### Computed band gaps for crystals that contain scandium

For 16 crystals that contain scandium, the band gaps were calculated with G0W0@PBE using VASP, and the results are collected below. Lattice parameters and atomic positions were fixed at the values from a PBE relaxation. Unlike the calculated columns, the mean atomic mass comes from the formula.

| crystal | structure | band gap (eV) | mean atomic mass (u) |
|---|---|---|---|
| Sc2GaInCd2C4 | I-42m | 0.7 | 54.7 |
| Sc3AlN4 | Pmmm | 1.2 | 27.2 |
| ScGaIn2N4 | P3m1 | 1.4 | 50.0 |
| YSc2InN4 | Pmm2 | 1.4 | 43.7 |
| ScAlN2 | P4/mmm | 1.9 | 25.0 |
| YScIn2N4 | Pmm2 | 2.0 | 52.4 |
| ScAlN2 | C2/m | 2.0 | 25.0 |
| Y2Sc3GaN6 | R3 | 2.4 | 38.9 |
| ScAl2InN4 | P3m1 | 2.6 | 33.7 |
| ScInO3 | P6_3/mmc | 3.3 | 41.6 |
| ScTaPb2O6 | Pmm2 | 3.4 | 73.6 |
| LaScAl2O6 | P4/mmm | 3.7 | 33.4 |
| ScGa2InO6 | R3 | 4.0 | 39.5 |
| ScInO3 | R3c | 4.0 | 41.6 |
| ScGaO3 | R3c | 5.2 | 32.5 |
| Sc2AlGaO6 | R3 | 6.3 | 28.3 |

Sc2GaInCd2C4 sits at the bottom of the band gap range with 0.7 eV, and Sc2AlGaO6 at the top with 6.3 eV. Compared across the table, band gap and mean atomic mass follow no evident pattern. The mean band gap is 4.3 eV among the 7 crystals that contain oxygen and 1.7 eV among the rest.

Whether each of these crystals can actually be made is not settled by such calculations, and some are known only in theory.